## Calculated density and volume per atom for crystals of three elements

Calculated here with PBE in the unnamed plane-wave code: density and volume per atom of 13 crystals of three elements, one row per crystal.

| crystal | structure | density (g/cm³) | volume per atom (Å³) |
|---|---|---|---|
| Mg3CdTe4 | P-3m1 | 5.29 | 27.32 |
| CdSn2O3 | P6_3/mcm | 6.93 | 15.89 |
| K3SBr | Pm-3m | 1.77 | 43.01 |
| Y2GeS4 | spinel | 3.46 | 25.97 |
| GeSb2Te4 | Fmm2 | 5.74 | 34.16 |
| In3Sb2As | P6/mmm | 6.85 | 26.78 |
| HfTeSe5 | P6/mmm | 7.23 | 22.99 |
| RbYP | Pmmm | 2.09 | 54.30 |
| V2SiS3 | P4mm | 3.85 | 16.26 |
| CsMoPb4 | P6/mmm | 9.17 | 31.91 |
| Ti3AlN4 | P4/mmm | 5.03 | 9.36 |
| Be2CdTe3 | Cmc2_1 | 5.37 | 26.43 |
| BaZrS3 | Pnma | 4.27 | 25.26 |

Looking down the density column, the values run from 1.77 g/cm³ for K3SBr to 9.17 g/cm³ for CsMoPb4. Plotted against each other, density and volume per atom scatter without a clear trend in this set. Reminder on the relation used: density = mean atomic mass / volume per atom, times 1.6605 for g/cm³ when mass is in u and volume in Å³. Those that contain sulfur, 4 in number, average a density of 3.34 g/cm³. For the other crystals the mean is 5.97 g/cm³.